For 19 crystals that contain selenium, effective hole mass, formation energy and volume per atom as calculated with r2SCAN+rVV10 using VASP 6.6.1. Mean atomic mass comes from the formula alone.

```
crystal            hole mass (mₑ)  formation energy (eV/atom)  mean atomic mass (u)  volume per atom (Å³)
B2Se3 (P3_121)               1.65                     -0.0318                 51.71                 21.36
Mo4Te5SeS2 (Cm)              1.50                     -0.5063                 97.07                 23.18
Mg2AsPSe6 (R3)               0.91                     -0.6665                 62.83                 24.35
W2TeSe2S (Pm)                0.89                     -0.5379                114.21                 21.29
ScGe2SbSe5 (P3m1)            0.84                     -0.6797                 78.54                 23.94
WSe2 (P6_3/mmc)              0.83                     -0.6068                113.93                 20.67
GaInSe3 (R3m)                0.69                     -0.6674                 84.29                 25.50
PtSn3SeS7 (P3m1)             0.59                     -0.5297                 71.22                 22.46
HfPt2SnSe8 (P2/m)            0.49                     -0.6815                109.93                 23.82
Ge2TeSe (Pmc2_1)             0.47                     -0.0929                 87.96                 26.16
GeSn3Se4 (Cmc2_1)            0.43                     -0.4049                 93.08                 26.42
Ge4TeSeSO (Pm)               0.42                     -0.3377                 68.14                 22.55
Ge2Sn2Te3Se (Pm)             0.33                     -0.1792                105.56                 29.16
Hf3SeS5 (P3m1)               0.33                     -1.8296                 86.08                 22.73
ZnPbSe2 (Cm)                 0.33                     -0.5391                107.63                 27.75
SnSe (Pnma)                  0.32                     -0.4803                 98.84                 27.16
GeSnTeSe (Pmc2_1)            0.30                     -0.2374                 99.48                 27.88
GeBi3SbSe7 (P3m1)            0.26                     -0.3594                114.51                 27.47
Pb4TeSe2S (Pm)               0.20                     -0.6052                143.30                 30.21
```

Mostly, a crystal with a larger volume per atom has a smaller effective hole mass. Mg2AsPSe6 and PtSn3SeS7 go against this. Mg2AsPSe6 has the larger volume per atom (24.35 Å³ against 22.46 Å³) but a larger effective hole mass (0.91 mₑ against 0.59 mₑ).

A further exception: although the volume per atom of GaInSe3 (25.50 Å³) is larger than that of Ge4TeSeSO (22.55 Å³), the effective hole mass of GaInSe3 (0.69 mₑ) is larger than that of Ge4TeSeSO (0.42 mₑ). B2Se3 and W2TeSe2S have nearly the same volume per atom (21.36 Å³, 21.29 Å³) but clearly different effective hole mass (1.65 mₑ, 0.89 mₑ). Effective hole mass ranges from 0.20 mₑ for Pb4TeSe2S to 1.65 mₑ for B2Se3. Not all crystals listed here are necessarily possible to make. Some exist only on paper, and calculations like these do not settle the question.